Below are calculated values of the surface energy and mean nearest-neighbour distance for 18 films with (100) faces that contain germanium. The method throughout was PET-MAD-S 1.6, run in UPET.

```json
[
  {"crystal": "WSiGe(100)", "crystal structure": "I4mm", "film": "9.9 Å", "surface energy (J/m²)": 2.5, "mean nearest-neighbour distance (Å)": 2.595},
  {"crystal": "WGe2(100)", "crystal structure": "I4/mmm", "film": "6.7 Å", "surface energy (J/m²)": 2.1, "mean nearest-neighbour distance (Å)": 2.616},
  {"crystal": "MoSiGe(100)", "crystal structure": "Cmmm", "film": "4.6 Å", "surface energy (J/m²)": 1.9, "mean nearest-neighbour distance (Å)": 2.562},
  {"crystal": "TiVGe2(100)", "crystal structure": "Imm2", "film": "9.5 Å", "surface energy (J/m²)": 1.8, "mean nearest-neighbour distance (Å)": 2.541},
  {"crystal": "TiTaSiGe(100)", "crystal structure": "Pmn2_1", "film": "5.2 Å", "surface energy (J/m²)": 1.7, "mean nearest-neighbour distance (Å)": 2.498},
  {"crystal": "MoGe2(100)", "crystal structure": "Pnma", "film": "6.3 Å", "surface energy (J/m²)": 1.7, "mean nearest-neighbour distance (Å)": 2.577},
  {"crystal": "PtIrGe2(100)", "crystal structure": "Pmn2_1", "film": "9.1 Å", "surface energy (J/m²)": 1.5, "mean nearest-neighbour distance (Å)": 2.444},
  {"crystal": "PdRuSiGe(100)", "crystal structure": "P2_1", "film": "9.6 Å", "surface energy (J/m²)": 1.5, "mean nearest-neighbour distance (Å)": 2.463},
  {"crystal": "NbWSi2Ge2(100)", "crystal structure": "C2/m", "film": "4.1 Å", "surface energy (J/m²)": 1.5, "mean nearest-neighbour distance (Å)": 2.529},
  {"crystal": "LaNi2Ge2(100)", "crystal structure": "I4/mmm", "film": "6.2 Å", "surface energy (J/m²)": 1.4, "mean nearest-neighbour distance (Å)": 2.464},
  {"crystal": "NiPtGe2(100)", "crystal structure": "Pmn2_1", "film": "7.2 Å", "surface energy (J/m²)": 1.4, "mean nearest-neighbour distance (Å)": 2.384},
  {"crystal": "LaCu2Ge2(100)", "crystal structure": "I4/mmm", "film": "8.4 Å", "surface energy (J/m²)": 1.4, "mean nearest-neighbour distance (Å)": 2.541},
  {"crystal": "PdPtGe2(100)", "crystal structure": "Pmn2_1", "film": "5.5 Å", "surface energy (J/m²)": 1.3, "mean nearest-neighbour distance (Å)": 2.478},
  {"crystal": "Si2GeC(100)", "crystal structure": "Pmn2_1", "film": "8.5 Å", "surface energy (J/m²)": 1.2, "mean nearest-neighbour distance (Å)": 1.990},
  {"crystal": "Si2Ge2SnC(100)", "crystal structure": "Imm2", "film": "3.8 Å", "surface energy (J/m²)": 1.0, "mean nearest-neighbour distance (Å)": 2.038},
  {"crystal": "Si2Ge3C(100)", "crystal structure": "Imm2", "film": "3.6 Å", "surface energy (J/m²)": 1.0, "mean nearest-neighbour distance (Å)": 2.000},
  {"crystal": "Pd2SiGe(100)", "crystal structure": "P2_1", "film": "9.9 Å", "surface energy (J/m²)": 0.8, "mean nearest-neighbour distance (Å)": 2.461},
  {"crystal": "PtGeSe(100)", "crystal structure": "Pca2_1", "film": "6.0 Å", "surface energy (J/m²)": 0.7, "mean nearest-neighbour distance (Å)": 2.412}
]
```

The mean nearest-neighbour distance is largest for WGe2(100) (2.616 Å) and smallest for Si2GeC(100) (1.990 Å). On the whole, crystals with a larger mean nearest-neighbour distance also have a higher surface energy. The tendency is not without exceptions. It does not hold for PdPtGe2(100) against PtIrGe2(100): mean nearest-neighbour distance 2.478 Å against 2.444 Å, but surface energy 1.3 J/m² against 1.5 J/m², so the surface energy of PdPtGe2(100) is lower. Mean nearest-neighbour distance hardly separates WSiGe(100) from MoGe2(100) (2.595 Å and 2.577 Å), whereas surface energy does so clearly (2.5 J/m² and 1.7 J/m²).